**Point defects in crystals that contain niobium compared by distance to the site's neighbours, density of states near the Fermi level, change in volume per atom and substitution energy**

This brief covers 6 point defects in crystals that contain niobium. For each, it gives distance to the site's neighbours, density of states near the Fermi level, change in volume per atom and substitution energy. The values come from PBEsol calculations run in the unnamed code.

| crystal | crystal structure | defect | mean distance to neighbours (Å) | DOS within 0.4 eV of the Fermi level (states/eV per atom) | change in volume (%) | substitution energy (eV) |
|---|---|---|---|---|---|---|
| Nb2C | CdI2 type | Bi-doped, cell of 27 atoms | 2.54 | 0.4 | 1.796 | 3.84 |
| TaNb3Al12 | P2/m | Ni-doped, cell of 32 atoms | 2.77 | 0.4 | -0.588 | 0.99 |
| NbN | WC type | Lu-doped, cell of 36 atoms | 2.29 | 0.3 | 0.864 | 0.68 |
| Ta2Nb4C3 | Cm | Mo-doped, cell of 27 atoms | 2.14 | 0.4 | -0.667 | 0.50 |
| Nb3Te | Pm-3n | Se-doped, cell of 32 atoms | 2.88 | 0.5 | -0.958 | 0.11 |
| Nb | bcc | Pt-doped, cell of 32 atoms | 2.83 | 1.3 | -0.780 | -1.80 |

At the top of the density of states near the Fermi level range is Pt-doped Nb, with 1.3 states/eV per atom. At the bottom is Lu-doped NbN, with 0.3 states/eV per atom. The trend is positive. A higher density of states near the Fermi level usually comes with a larger distance to the site's neighbours. The trend fails for Mo-doped Ta2Nb4C3 and Lu-doped NbN. By density of states near the Fermi level, Mo-doped Ta2Nb4C3 is ahead: 0.4 states/eV per atom against 0.3 states/eV per atom. By distance to the site's neighbours, the result is smaller for Mo-doped Ta2Nb4C3: 2.14 Å against 2.29 Å.

The defect energies are for neutral defects. Atoms are exchanged with the pure elements.